### Results for crystals of the WC type: elastic constant C33, lattice parameter c and elastic constant C12

Below are the calculated elastic constant C33, lattice parameter c and elastic constant C12 of 9 crystals of the WC type. The calculations used SevenNet-l3i5 as implemented in SevenNet.

| crystal | C33 (GPa) | c (Å) | C12 (GPa) |
|---|---|---|---|
| LiPd | 116 | 4.178 | 82 |
| CoRh | 367 | 4.128 | 136 |
| CoAg | 214 | 4.582 | 144 |
| TiN | 943 | 2.743 | 163 |
| CoCu | 396 | 4.215 | 173 |
| CuRh | 303 | 4.249 | 180 |
| AgMo | 285 | 4.958 | 207 |
| CoPt | 350 | 4.308 | 225 |
| MoN | 674 | 2.854 | 274 |

In elastic constant C33, the table spans from LiPd, at 116 GPa, up to TiN, at 943 GPa. As a rule, though not without exceptions, the lattice parameter c is smaller for crystals whose elastic constant C33 is higher. The comparison of CoPt with LiPd runs against the tendency: the elastic constant C33 of CoPt is higher (350 GPa against 116 GPa), whereas its lattice parameter c is larger (4.308 Å against 4.178 Å).